# Change in volume per atom and substitution energy in point defects in crystals that contain carbon

The change in volume per atom and substitution energy shown here were calculated for 10 point defects in crystals that contain carbon with UPET at the PET-OMat-S level.

| crystal | crystal structure | defect | change in volume (%) | substitution energy (eV) |
|---|---|---|---|---|
| HfTiC2 | Pmmn | Mn-doped, cell of 32 atoms | -1.0 | 2.9 |
| Hf2TiCN2 | P3m1 | Se-doped, cell of 24 atoms | 5.2 | 2.3 |
| Hf2CS | R-3m | Br-doped, cell of 28 atoms | 1.9 | 2.3 |
| TaNbC2 | R-3m | W-doped, cell of 28 atoms | -0.7 | 1.6 |
| Sc2C | CdI2 type | B-doped, cell of 27 atoms | 1.6 | 1.3 |
| Cs2PtC2 | P-3m1 | Au-doped, cell of 30 atoms | 0.5 | 0.8 |
| Si4SnC5 | P3m1 | In-doped, cell of 40 atoms | 0.0 | 0.8 |
| TiMoC2 | R-3m | B-doped, cell of 28 atoms | 0.5 | 0.1 |
| Si4GeC3 | Pm | Ga-doped, cell of 32 atoms | 1.0 | -0.2 |
| TaC | rock salt | N-doped, cell of 32 atoms | -0.1 | -0.8 |

- At 2.9 eV, the substitution energy of Mn-doped HfTiC2 is the highest in the table. At -0.8 eV, that of N-doped TaC is the lowest.
- Change in volume per atom and substitution energy do not appear to be linked in any clear way here.
- Crystals that contain hafnium, 3 in number, average 2.5 eV in substitution energy, compared with 0.5 eV for the rest.

Only neutral defects are considered, and the reference for exchanged atoms is the pure elements.